Here we collect 11 crystals of space group Cm that contain sulfur together with their formation energy and mean nearest-neighbour distance. Every value was calculated with PBE+D3(BJ), using VASP.

\begin{tabular}{lrr}
\hline
crystal & formation energy (eV/atom) & mean nearest-neighbour distance (Å) \\
\hline
Bi4TeSe3S2 & -0.3563 & 2.8658 \\
BiSb3TeSe2S3 & -0.2743 & 2.7680 \\
Sn2TeSeS2 & -0.3551 & 2.6618 \\
In6Se5S & -0.4934 & 2.6207 \\
Zr4TeSe4S3 & -1.2457 & 2.6197 \\
Ta2Se4S & -0.6422 & 2.5072 \\
HfPt2TeSe2S3 & -0.6683 & 2.4730 \\
HfPt2TeSeS4 & -0.7035 & 2.4525 \\
ZrMoS4 & -1.1328 & 2.4417 \\
TaMo3TeS7 & -0.9446 & 2.4347 \\
W2MoS6 & -0.9684 & 2.4026 \\
\hline
\end{tabular}

There is a tendency for the formation energy and the mean nearest-neighbour distance to rise together: crystals with a higher formation energy usually have a larger mean nearest-neighbour distance. HfPt2TeSeS4 and Zr4TeSe4S3 go against this. Although HfPt2TeSeS4 has the higher formation energy of the two (-0.7035 eV/atom and -1.2457 eV/atom), its mean nearest-neighbour distance of 2.4525 Å is smaller than the 2.6197 Å of Zr4TeSe4S3. Of the crystals in the table, 8 contain selenium. Their mean formation energy is -0.5924 eV/atom, while that of the others is -1.0153 eV/atom.